The effective hole mass and minimum direct gap of 8 crystals of two elements follow. They were calculated with CP2K, using LDA. Structures: relaxed first with r2SCAN+D3(BJ), a separate method. The mass column needs no calculation. The formula fixes it.

| crystal | structure | hole mass (mₑ) | mean atomic mass (u) | minimum direct gap (eV) |
|---|---|---|---|---|
| Bi2Te3 | R-3m | 0.1 | 160.2 | 0.346 |
| SiBr4 | P2_1/c | 2.4 | 69.5 | 3.900 |
| GaSe | P6_3mc | 0.2 | 74.3 | 0.683 |
| PbI2 | CdI2 type | 0.9 | 153.7 | 2.046 |
| GaSe | P6_3/mmc | 0.2 | 74.3 | 0.699 |
| Sb2O3 | Fd-3m | 1.8 | 58.3 | 3.405 |
| GaTe | C2/m | 0.3 | 98.7 | 0.858 |
| AsS | P2_1/c | 1.2 | 53.5 | 1.676 |

The effective hole mass is largest for SiBr4, 2.4 mₑ, and smallest for Bi2Te3, 0.1 mₑ. In most cases a larger effective hole mass goes with a larger minimum direct gap. This is a tendency, not a law. An exception: AsS has a larger effective hole mass than PbI2 (1.2 mₑ against 0.9 mₑ). Its minimum direct gap is smaller all the same (1.676 eV against 2.046 eV). Split the table. The 3 crystals that contain gallium average 0.2 mₑ in effective hole mass. The others average 1.3 mₑ.